**Computed volume per atom and density across crystals that contain niobium**

We report the volume per atom and density of 10 crystals that contain niobium, calculated at the MACE-MPA-0 level with MACE. The formula alone determines the mean atomic mass listed in the table.

| crystal | structure | mean atomic mass (u) | volume per atom (Å³) | density (g/cm³) |
|---|---|---|---|---|
| ScNb2 | P6_3/mmc | 76.92 | 19.390 | 6.6 |
| TiNbMo2 | P2/m | 83.17 | 16.444 | 8.4 |
| NbWMoSi6 | Imm2 | 60.13 | 13.874 | 7.2 |
| SrNb2PbO6 | Fm-3m | 57.66 | 13.817 | 6.9 |
| MgNb2O5 | Cmcm | 36.26 | 12.632 | 4.8 |
| LuNbO4 | I4_1/a | 55.31 | 12.215 | 7.5 |
| TiNbO4 | Pnc2 | 34.13 | 11.480 | 4.9 |
| ZrNbCrN3 | P3m1 | 46.36 | 10.467 | 7.4 |
| Ti3Nb5N8 | P2/m | 45.01 | 10.400 | 7.2 |
| Nb2VCN2 | Immm | 46.13 | 10.360 | 7.4 |

The data show a tendency for mean atomic mass to be higher where volume per atom is larger. For MgNb2O5 and ZrNbCrN3, the trend is reversed: 12.632 Å³ against 10.467 Å³ in volume per atom, but 36.26 u against 46.36 u in mean atomic mass, so the mean atomic mass of MgNb2O5 is lower.

Some of these crystals exist only on paper, and calculations of this type cannot tell whether all of them can be made.